## Density and volume per atom of crystals of two elements: calculated values

The table lists the density and volume per atom of 7 crystals of two elements, calculated with BLYP+D3(BJ) in VASP. The column for mean atomic mass follows directly from each formula and involves no calculation of the crystal.

```
crystal    structure  mean atomic mass (u)  density (g/cm³)  volume per atom (Å³)
Au2Pb    cubic Laves                200.38            15.26                 21.80
Cd3Ir     Cu3Au type                132.36            12.24                 17.96
HgTe           I-4m2                164.09             9.56                 28.50
ZnSe          P4/nmm                 72.18             5.66                 21.16
Al2O3           R-3c                 20.39             3.96                  8.56
ScAl3     Cu3Au type                 31.48             3.24                 16.14
BN              Fmm2                 12.41             2.36                  8.74
```

- Of all entries, HgTe has the largest volume per atom (28.50 Å³). The smallest belongs to Al2O3 (8.56 Å³).
- Sorting by mean atomic mass shows a tendency: a higher mean atomic mass is usually paired with a larger volume per atom.
- One exception is Au2Pb against HgTe: Au2Pb has the higher mean atomic mass (200.38 u against 164.09 u), yet its volume per atom is smaller (21.80 Å³ against 28.50 Å³).